## Maximum atomic spin moment and Fermi velocity, crystals of the CsCl type

The table lists maximum atomic spin moment and Fermi velocity for 11 crystals of the CsCl type. All values are calculated with PBE in GPAW. Geometries come from a relaxation with PBEsol.

| crystal | max. spin moment of an atom (μB) | mean Fermi velocity (×10⁵ m/s) |
|---|---|---|
| CoPt | 1.893 | 2.464 |
| FeNi | 2.715 | 2.682 |
| TaCo | 1.315 | 2.782 |
| TiCu | 0.427 | 2.802 |
| FePd | 3.002 | 2.898 |
| MnCo | 2.669 | 3.038 |
| FeRh | 3.069 | 3.043 |
| CoRh | 2.026 | 3.059 |
| FePt | 2.930 | 3.258 |
| BeCo | 0.266 | 3.569 |
| NbCo | 1.366 | 3.661 |

- The largest maximum atomic spin moment belongs to FeRh at 3.069 μB, the smallest maximum atomic spin moment to BeCo at 0.266 μB.
- Maximum atomic spin moment and Fermi velocity show no clear relation in this table.
- For the 4 crystals that contain iron, the mean maximum atomic spin moment is 2.929 μB, compared with 1.423 μB for the rest.